We calculated mean nearest-neighbour distance and surface energy for 12 films with (110) faces with PET-OMAD-S, using UPET. The table gives the results.

```
crystal       crystal structure    film  mean nearest-neighbour distance (Å)  surface energy (J/m²)
InN(110)              rock salt   8.3 Å                                 2.26                  1.667
Hf3CN2(110)              I4/mmm   6.9 Å                                 2.22                  1.632
MgO(110)              rock salt  12.0 Å                                 2.06                  2.307
MgSiAs2(110)              I-42d   6.3 Å                                 2.39                  0.686
RuSi(110)             CsCl type  16.6 Å                                 2.47                  1.760
CsCl(110)             CsCl type   8.6 Å                                 3.48                  0.159
SrMgSe2(110)             P4/mmm  14.8 Å                                 2.82                  0.221
HfFeSe(110)        half-Heusler   4.1 Å                                 2.33                  1.369
ZrHfN2(110)              P4/mmm   9.1 Å                                 2.20                  1.414
ZrTaC2(110)              P4/mmm   4.6 Å                                 2.17                  1.756
ScAuSn(110)        half-Heusler   6.8 Å                                 2.73                  1.362
LiPd2Sn(110)            Heusler   4.5 Å                                 2.67                  0.953
```

A larger mean nearest-neighbour distance generally goes with a lower surface energy in this set. Against this tendency, RuSi(110) has a larger mean nearest-neighbour distance than ZrHfN2(110) (2.47 Å against 2.20 Å) and still a higher surface energy (1.760 J/m² against 1.414 J/m²). The tendency also fails for ScAuSn(110) and MgSiAs2(110). With mean nearest-neighbour distance values of 2.73 Å and 2.39 Å, ScAuSn(110) has the larger mean nearest-neighbour distance, yet its surface energy, 1.362 J/m², is higher than that of MgSiAs2(110), 0.686 J/m².